### Crystals of space group Cm and their band gaps

For 10 crystals of space group Cm we compute the band gaps with r2SCAN, using VASP, and collect the results in the table below. Before these calculations, we relax the crystal structures with LDA. The mean atomic mass does not come from the calculations. It follows directly from the formula.

| crystal | mean atomic mass (u) | band gap (eV) |
|---|---|---|
| Si5Ge3Sn4 | 69 | 0.00 |
| Al3Ga3Sb5As | 81 | 0.26 |
| Al4CoNi3Si4 | 38 | 0.00 |
| Al2Ga3BSb5As | 80 | 0.33 |
| SiGe2Sn | 73 | 0.41 |
| Ga3B3Sb5As | 77 | 0.23 |
| WSiGe | 95 | 0.00 |
| AlIn4Sb2P3 | 82 | 0.00 |
| Cd6TeSe2S3 | 88 | 0.90 |
| NiCuRh2 | 82 | 0.00 |

The mean atomic mass does not follow the band gap in any evident way here.